Calculated Young's modulus, bulk modulus, maximum zone-centre phonon frequency without LO shift and density for crystals of space group Pmm2

The table lists Young's modulus, bulk modulus, maximum zone-centre phonon frequency without LO shift and density for 14 crystals of space group Pmm2, calculated with MACE-MPA-0+D3(BJ) in MACE.

```
crystal	Young's modulus (GPa)	bulk modulus (GPa)	max. phonon at Γ, no LO shift (cm⁻¹)	density (g/cm³)
TaNb3N4	445.43	390.26	546.27	9.950
SrSn2PbO6	193.17	128.42	724.92	7.558
ZrHfSeO3	111.22	90.62	575.75	6.838
GaB3PN3	101.07	99.46	1100.25	3.023
Al4As3P	97.20	92.46	404.03	3.422
Ti2BrN2Cl	77.69	45.87	587.92	3.816
Al2GaInSb4	60.73	54.48	296.65	4.993
Al2In2Sb3P	58.15	56.84	396.23	4.862
BeCd2HgS4	53.44	61.30	505.92	5.331
BeCd2HgSe4	44.64	52.98	473.68	6.149
SrHgPBr	40.14	31.06	315.07	5.425
BeCd2HgTe4	37.97	45.70	452.49	6.224
ZnCdHg2Te4	37.08	42.36	168.88	6.763
MgZnI2Br2	20.79	14.69	303.97	4.217
```

- As a rule, though not without exceptions, the Young's modulus is higher for crystals whose maximum zone-centre phonon frequency without LO shift is higher.
- The tendency does not hold for BeCd2HgTe4 and Al2GaInSb4. Although the maximum zone-centre phonon frequency without LO shift of BeCd2HgTe4 is higher (452.49 cm⁻¹ compared with 296.65 cm⁻¹), its Young's modulus of 37.97 GPa is lower than the 60.73 GPa of Al2GaInSb4.
- Among these crystals, GaB3PN3 has the highest maximum zone-centre phonon frequency without LO shift, 1100.25 cm⁻¹, and ZnCdHg2Te4 has the lowest, 168.88 cm⁻¹.

Calculations of this kind do not show whether all of these crystals can be made, and some of them exist only on paper.